### Table of ionisation energy and minimum direct gap for films that contain tin

For this exercise we computed the ionisation energy and minimum direct gap of 16 films that contain tin with HSE03, using VASP 6.6.1, and collected the results in the following table. The crystal structures used here had been relaxed beforehand with PBEsol.

```
crystal	crystal structure	film	ionisation energy (eV)	minimum direct gap (eV)
Si3SnH(100)	–	13 Å, H-capped, H at the surface	4.9	1.326
Si3SnF(100)	–	13 Å, H-capped, F at the surface	7.0	1.191
MgTi2SnO6(0001)	–	9 Å, Sn at the surface	6.4	3.957
TiSnO4(100)	I-4m2	3.8 Å	8.6	4.598
Si3Ge2Sn(11-20)	P3m1	4.0 Å, H-capped	5.3	2.580
SnSiO4(100)	P-42_1m	8.9 Å	8.8	3.443
GeSnTeSe(11-20)	R3m	4.2 Å	4.9	1.236
Cd2SnPb2S5(11-20)	R3m	8.0 Å	5.1	1.844
SnSe(110)	rock salt	12.6 Å	4.5	0.633
Si3SnCl(100)	–	13 Å, H-capped, Cl at the surface	6.2	1.232
Sn2SeS(110)	–	8 Å, S at the surface	4.7	1.096
Ge2SnSe2S(11-20)	P3m1	5.9 Å	4.6	0.912
Cs2SnI6(111)	Fm-3m	20.0 Å	6.1	0.766
TiSnS4(110)	Imma	7.5 Å	6.5	1.206
GeSnO4(010)	P2_1/c	7.0 Å	9.1	3.083
ZnSnSb2(110)	I-42d	8.9 Å	4.7	0.945
```

Crystals with a higher ionisation energy tend to have a larger minimum direct gap as well. You can see an exception in Si3SnF(100) and Si3Ge2Sn(11-20): Si3SnF(100) has the higher ionisation energy of the two, 7.0 eV compared with 5.3 eV, and still its minimum direct gap (1.191 eV) is smaller than that of Si3Ge2Sn(11-20) (2.580 eV). As for the ionisation energy, the two ends of the range are marked by GeSnO4(010) with 9.1 eV and by SnSe(110) with 4.5 eV.